For each of 8 point defects in crystals that contain carbon, the table lists the distance to the site's neighbours and substitution energy. These are computed values, obtained with PBEsol as implemented in VASP.

| crystal | crystal structure | defect | mean distance to neighbours (Å) | substitution energy (eV) |
|---|---|---|---|---|
| C | Ia-3 | B-doped, cell of 32 atoms | 1.63 | 1.377 |
| SiC | zinc blende | B-doped, cell of 54 atoms | 1.94 | 2.300 |
| Si4SnC5 | P3m1 | Sb-doped, cell of 40 atoms | 2.10 | 3.940 |
| Y2MgC2 | P-6m2 | Au-doped, cell of 35 atoms | 2.10 | 0.367 |
| Si4SnC | P3m1 | B-doped, −1.6% biaxial strain in the (0001) plane, cell of 24 atoms | 2.14 | -1.479 |
| Nb2PC | P6_3/mmc | Mo-doped, cell of 32 atoms | 2.17 | 1.259 |
| TaNbCN | Amm2 | W-doped, cell of 24 atoms | 2.19 | 1.950 |
| SrCO3 | R-3c | Cd-doped, cell of 40 atoms | 2.35 | 4.785 |

Of the crystals in the table, Cd-doped SrCO3 has the highest substitution energy (4.785 eV) and B-doped Si4SnC the lowest (-1.479 eV). For this set of crystals, the distance to the site's neighbours and the substitution energy appear to vary independently of each other.

Defect energies are given for neutral defects, where atoms are taken from or given to the pure elements.